Formation energy, maximum atomic spin moment and volume per atom of crystals that contain lutetium

This table holds formation energy, maximum atomic spin moment and volume per atom for 8 crystals that contain lutetium. The values come from PBE calculations in VASP.

| crystal | structure | formation energy (eV/atom) | max. spin moment of an atom (μB) | volume per atom (Å³) |
|---|---|---|---|---|
| Lu4Ni13C4 | Cmmm | -0.363 | 0.0 | 12.5 |
| LuCoSi | Pnma | -0.775 | 0.0 | 15.9 |
| Lu4MnGa12 | Im-3m | -0.472 | 2.2 | 18.3 |
| Lu2CrGa8 | P4/mmm | -0.347 | 2.4 | 18.3 |
| Lu9MnW4 | P6_3/mmc | 0.195 | 2.6 | 23.3 |
| Lu2CrAl3 | P6_3/mmc | -0.360 | 2.7 | 19.1 |
| Lu3Mn6Sb2 | Im-3m | -0.124 | 2.9 | 18.4 |
| Lu5Cr2Al2In2 | Pbam | -0.137 | 3.0 | 22.4 |

As a rule, a larger volume per atom goes with a higher formation energy in this table. One exception: LuCoSi has a larger volume per atom than Lu4Ni13C4 (15.9 Å³ against 12.5 Å³), while its formation energy is lower (-0.775 eV/atom against -0.363 eV/atom). Averaged over the 3 crystals that contain manganese, the formation energy is -0.134 eV/atom. The remaining crystals average -0.396 eV/atom.